# Band gaps, calculated for crystals of space group Cmmm

Using RPBE in Quantum ESPRESSO 7.5, the band gaps were calculated for 8 crystals of space group Cmmm, and the results are tabulated below. Each structure had first been relaxed with PBEsol. Mean atomic masses are taken from the formulae, not from the calculations.

| crystal | band gap (eV) | mean atomic mass (u) |
|---|---|---|
| ZrTiO4 | 2.20 | 34 |
| VGaO4 | 0.51 | 31 |
| TiNbS4 | 0.00 | 45 |
| Rb2Ca2BrCl5 | 5.11 | 51 |
| K2Ca2BrCl5 | 4.84 | 42 |
| RuPbS4 | 0.00 | 73 |
| ZrTiSe4 | 0.00 | 76 |
| Cs2Ca2BrCl5 | 5.39 | 60 |

No clear link between the mean atomic mass and the band gap appears in these data. Averaged over the 3 crystals that contain calcium, the band gap is 5.11 eV. The remaining crystals average 0.54 eV.